**Calculated volume per atom, density of states near the Fermi level and lattice parameter c of crystals of the NiAs type that contain tellurium**

For 10 crystals of the NiAs type that contain tellurium, the following table gives the volume per atom, density of states near the Fermi level and lattice parameter c. All values were calculated with PBE, using Quantum ESPRESSO.

\begin{tabular}{lrrr}
\hline
crystal & volume per atom (Å³) & DOS within 0.2 eV of the Fermi level (states/eV per atom) & c (Å) \\
\hline
GeTe & 27.78 & 0.1 & 7.296 \\
CdTe & 29.15 & 0.2 & 7.147 \\
GaTe & 26.16 & 0.3 & 7.189 \\
ZrTe & 24.21 & 0.4 & 7.927 \\
MnTe & 23.57 & 0.6 & 6.452 \\
RhTe & 20.61 & 0.7 & 5.702 \\
TiTe & 21.47 & 0.8 & 7.258 \\
ScTe & 25.74 & 0.8 & 6.966 \\
CoTe & 17.77 & 0.9 & 5.307 \\
CrTe & 22.33 & 1.2 & 6.000 \\
\hline
\end{tabular}

- The volume per atom ranges from 17.77 Å³ for CoTe to 29.15 Å³ for CdTe.
- By and large, the density of states near the Fermi level falls as the volume per atom rises in this table, so that a larger volume per atom usually means a lower density of states near the Fermi level.
- Compare ScTe with MnTe. The volume per atom of ScTe is 25.74 Å³, that of MnTe 23.57 Å³, and yet the density of states near the Fermi level of ScTe (0.8 states/eV per atom) is higher than that of MnTe (0.6 states/eV per atom).
- Likewise, CrTe and RhTe do not follow the pattern. The volume per atom of CrTe is larger than that of RhTe (22.33 Å³ and 20.61 Å³ respectively), whereas its density of states near the Fermi level is higher (1.2 states/eV per atom against 0.7 states/eV per atom).
- With a volume per atom of 26.16 Å³, GaTe is very close to ScTe, at 25.74 Å³. The density of states near the Fermi level is another matter: 0.3 states/eV per atom for GaTe, 0.8 states/eV per atom for ScTe.